Calculations with r2SCAN in GPAW 26.7.0 were carried out for 15 crystals of space group P3m1. The table gives the resulting formation energy, mean nearest-neighbour distance and density. The mean atomic mass is obtained from the composition and does not depend on the calculations.

```
crystal,mean atomic mass (u),formation energy (eV/atom),mean nearest-neighbour distance (Å),density (g/cm³)
Si3Sn4C,71.39,0.647,2.431,4.80
HfSi2GeTe8,110.67,0.300,2.534,2.79
AgSn,113.29,0.191,2.968,8.46
Si3Ge3Sn2,67.45,0.098,2.446,4.55
SiGe7Sn4,84.28,0.082,2.526,5.28
ZrSi3Ge3C,50.67,-0.041,2.238,4.23
Hg2PCl,116.90,-0.213,2.556,6.71
Al3In3Sb4P2,81.20,-0.309,2.571,4.67
ZnCd2HgTe4,125.15,-0.459,2.765,6.22
Cd3HgTe2S2,107.14,-0.538,2.629,5.91
Pb3TeSeS,143.37,-0.604,3.069,7.92
YGaP2,55.14,-0.744,2.469,3.54
Al2InBN4,29.45,-0.762,1.789,4.64
ScGa5N6,39.80,-0.792,1.979,5.45
ZrHfTiN3,59.93,-1.896,2.217,8.96
```

A higher mean atomic mass mostly goes together with a larger mean nearest-neighbour distance in this table. The tendency does not hold for Si3Sn4C and YGaP2: with 71.39 u the mean atomic mass of Si3Sn4C is higher than the 55.14 u of YGaP2, while the mean nearest-neighbour distance of Si3Sn4C, 2.431 Å, is smaller than that of YGaP2, 2.469 Å. The mean nearest-neighbour distance ranges from 1.789 Å for Al2InBN4 to 3.069 Å for Pb3TeSeS.